Values of density, minimum optical phonon frequency and maximum zone-centre phonon frequency without LO shift for crystals of space group I4/mmm

Below are 8 crystals of space group I4/mmm. Their density, minimum optical phonon frequency and maximum zone-centre phonon frequency without LO shift come from calculations with MACE-MPA-0, run in MACE.

```
crystal     density (g/cm³)  min. optical phonon at Γ (cm⁻¹)  max. phonon at Γ, no LO shift (cm⁻¹)
Mg3Zr2O7                3.7                           -238.8                                841.59
Li2Nb2CdO7              4.8                           -117.0                                745.93
CsLi2CuO2               4.6                             23.9                                605.14
Ba3Ga2O6                6.1                             63.2                                556.34
Y3InN4                  6.3                            108.6                                450.73
MoSi2                   6.2                            254.9                                386.77
Ti2Cd                   6.3                            106.2                                264.91
CaReBiSb                9.2                           -103.6                                151.48
```

For the density, the two ends of the range are CaReBiSb and Mg3Zr2O7. CaReBiSb sits at the top with 9.2 g/cm³, and Mg3Zr2O7 sits at the bottom with 3.7 g/cm³. Most crystals with a higher density have a lower maximum zone-centre phonon frequency without LO shift. This is a tendency, not a strict rule. The tendency does not hold everywhere. Take Li2Nb2CdO7 and CsLi2CuO2. The density of Li2Nb2CdO7 is 4.8 g/cm³ and that of CsLi2CuO2 is 4.6 g/cm³, so Li2Nb2CdO7 has the higher density. Even so, the maximum zone-centre phonon frequency without LO shift of Li2Nb2CdO7 is higher than that of CsLi2CuO2, 745.93 cm⁻¹ compared with 605.14 cm⁻¹. For the density, a mean of 4.8 g/cm³ holds for the 4 crystals that contain oxygen, and a mean of 7.0 g/cm³ for the others. Look for negative numbers among the phonon frequencies. They stand for imaginary frequencies, which mean that this form of the structure is not stable.